## Computed transverse speed of sound, mean nearest-neighbour distance, elastic constant C11 and shear modulus of selected crystals of space group I4/mmm

The transverse speed of sound, mean nearest-neighbour distance, elastic constant C11 and shear modulus of 11 crystals of space group I4/mmm were obtained from SevenNet-l3i5 calculations performed with SevenNet and are collected in the table.

| crystal | transverse speed of sound (km/s) | mean nearest-neighbour distance (Å) | C11 (GPa) | shear modulus (GPa) |
|---|---|---|---|---|
| Ba5Se4O | 1.931 | 3.072 | 60.9 | 18.2 |
| Ni2RuSi6 | 2.263 | 2.358 | 202.3 | 26.3 |
| Sr2Ti2P2OF2 | 3.057 | 2.378 | 163.6 | 38.2 |
| Ce2CuO4 | 2.424 | 2.205 | 229.9 | 42.2 |
| Ni9Sn2Sb | 2.267 | 2.602 | 223.9 | 48.7 |
| CoCu2 | 2.432 | 2.470 | 297.1 | 52.5 |
| Fe2CoNi | 2.894 | 2.448 | 327.0 | 73.1 |
| YSc2GaN4 | 4.587 | 2.184 | 316.7 | 110.4 |
| TiTa2Mo2C5 | 3.472 | 2.163 | 462.2 | 123.3 |
| Sc2AlN3 | 5.758 | 2.093 | 410.3 | 136.8 |
| Sc4AlN5 | 5.768 | 2.139 | 399.8 | 139.0 |

The mean nearest-neighbour distance ranges from 2.093 Å for Sc2AlN3 to 3.072 Å for Ba5Se4O. Where the mean nearest-neighbour distance is larger, the transverse speed of sound is mostly lower.

Not every pair fits. For CoCu2 the mean nearest-neighbour distance is 2.470 Å and the transverse speed of sound is 2.432 km/s. For Ni2RuSi6 they are 2.358 Å and 2.263 km/s. The transverse speed of sound of CoCu2 is higher, although its mean nearest-neighbour distance is larger. For TiTa2Mo2C5 and Sc4AlN5, the mean nearest-neighbour distance is nearly identical (2.163 Å and 2.139 Å), but the transverse speed of sound differs markedly (3.472 km/s and 5.768 km/s).